The values in this table are mean nearest-neighbour distance and surface energy for 7 films that contain magnesium, calculated in MACE 0.3.16 at the MACE-MPA-0+D3(BJ) level.

```
crystal           crystal structure    film  mean nearest-neighbour distance (Å)  surface energy (J/m²)
MgTaNbO6(100)                P4_2nm   7.2 Å                                1.932                   1.24
MgSiO3(100)                    C2/m  10.4 Å                                1.780                   1.24
Mg5ZnO6(100)                   C2/m  12.8 Å                                2.104                   1.17
MgZnCdO3(11-20)                P3m1  10.1 Å                                1.983                   1.14
LaMg2TaO6(11-20)                R-3   8.4 Å                                2.015                   1.14
YbMg2Sb2(0001)                P-3m1  22.2 Å                                2.877                   0.82
Mg3Bi2(11-20)                 P-3m1   4.7 Å                                2.936                   0.57
```

Of all the entries, Mg3Bi2(11-20) comes out with the largest mean nearest-neighbour distance (2.936 Å) and MgSiO3(100) with the smallest (1.780 Å). Crystals with a higher surface energy tend to have a smaller mean nearest-neighbour distance, though this is a tendency rather than a strict rule. Mg5ZnO6(100) and MgZnCdO3(11-20) are a case where the trend breaks. Although Mg5ZnO6(100) has the higher surface energy, at 1.17 J/m² versus 1.14 J/m², its mean nearest-neighbour distance is larger, at 2.104 Å versus 1.983 Å.